This table presents the formation energy and volume per atom of 15 crystals of space group P-1. The values were computed with PBEsol using GPAW 26.7.0. Mean atomic masses are fixed by the chemical formula and therefore require no calculation.

```
crystal,formation energy (eV/atom),volume per atom (Å³),mean atomic mass (u)
Hf4ZnAl2Ga4Ag,-0.41,16.70,102
ZrHfPb4,-0.06,24.39,183
RbAuI2Br,-0.89,37.03,123
AlCu,-0.23,13.72,45
PdPtAs4,-0.30,19.46,100
WSnTe2Se2,-0.15,27.99,119
Mg4Zn2CoNiF16,-2.73,11.22,27
RbAuIBr2,-0.94,34.82,114
WSe3,-0.07,22.51,105
Na3Y3Se2S4,-1.84,22.97,52
Na4TiO4,-2.13,14.04,23
Rh2SbSe8,-0.27,21.07,87
La3CI5,-1.51,36.78,118
Fe2SbAsS2,-0.53,15.03,62
PdPtSe2S2,-0.29,20.67,87
```

Among the crystals in the table, RbAuI2Br has the largest volume per atom, at 37.03 Å³, while Mg4Zn2CoNiF16 has the smallest, at 11.22 Å³. As a rule, those crystals whose volume per atom is larger also have a mean atomic mass that is higher. An exception is Na3Y3Se2S4 compared with Hf4ZnAl2Ga4Ag. Its volume per atom is larger: 22.97 Å³ versus 16.70 Å³. Its mean atomic mass is lower: 52 u versus 102 u. For the 3 crystals that contain iodine, the volume per atom averages 36.21 Å³. The other crystals have a mean value of 19.15 Å³.